Here we look at 10 zirconium-doped crystals. For each of them the table gives the distance to the site's neighbours, substitution energy and gap between filled and empty levels, calculated with PBEsol in GPAW 26.7.0.

| crystal | crystal structure | defect | mean distance to neighbours (Å) | substitution energy (eV) | gap between filled and empty levels (eV) |
|---|---|---|---|---|---|
| Ta2O5 | Pbam | Zr-doped, cell of 28 atoms | 2.020 | 0.8 | 0.000 |
| K2NbBiO6 | Fm-3m | Zr-doped, cell of 40 atoms | 2.096 | -6.7 | 0.000 |
| TiSiC2 | P6_3mc | Zr-doped, cell of 32 atoms | 2.119 | 0.4 | 1.047 |
| Ge3N4 | Fd-3m | Zr-doped, cell of 28 atoms | 2.131 | -1.8 | 1.326 |
| ScIn3N4 | Pm-3m | Zr-doped, cell of 32 atoms | 2.282 | 0.8 | 0.000 |
| Cu2ZnSnS4 | I-42m | Zr-doped, cell of 32 atoms | 2.416 | -0.6 | 0.000 |
| Ti4Pt4SiGe3 | Amm2 | Zr-doped, cell of 24 atoms | 2.612 | -0.2 | 0.894 |
| GeSe2 | – | Zr-doped, sheet, cell of 36 atoms | 2.677 | -2.9 | 0.000 |
| SnSe2 | – | Zr-doped, sheet, cell of 36 atoms | 2.704 | -2.3 | 0.522 |
| AsI3 | – | Zr-doped, sheet, cell of 32 atoms | 2.864 | -2.6 | 0.021 |

The distance to the site's neighbours and the gap between filled and empty levels seem to vary independently of each other in this table. On average, the gap between filled and empty levels is 0.740 eV for the 3 crystals that contain germanium and 0.227 eV for the rest. The defects are neutral, and their energies refer to atoms exchanged with the pure elements.